**Mean nearest-neighbour distance, shear modulus and formation energy for crystals of space group Imma**

Set: 7 crystals of space group Imma. Quantities: mean nearest-neighbour distance, shear modulus and formation energy. Source: PBEsol calculations in VASP 6.6.1.

\begin{tabular}{lrrr}
\hline
crystal & mean nearest-neighbour distance (Å) & shear modulus (GPa) & formation energy (eV/atom) \\
\hline
CdAl2O4 & 1.8886 & 83.4 & -2.35 \\
MgGaInO4 & 2.0241 & 67.1 & -2.08 \\
Mg2H3F & 1.9351 & 36.2 & -1.03 \\
AlGaH6 & 1.7302 & 30.0 & 0.10 \\
Sr3SiO & 2.6470 & 23.2 & -1.39 \\
K2Li2SeS & 2.7641 & 17.5 & -1.23 \\
Ca3SiS & 2.7446 & 17.3 & -1.02 \\
\hline
\end{tabular}

The shear modulus spans from 17.3 GPa for Ca3SiS to 83.4 GPa for CdAl2O4. In most cases, where the mean nearest-neighbour distance is larger, the shear modulus is lower. MgGaInO4 goes against this. Its mean nearest-neighbour distance is larger than that of AlGaH6 (2.0241 Å against 1.7302 Å). Yet its shear modulus is higher (67.1 GPa against 30.0 GPa). Mean shear modulus: 57.9 GPa for the 3 crystals that contain oxygen, 25.2 GPa for the others.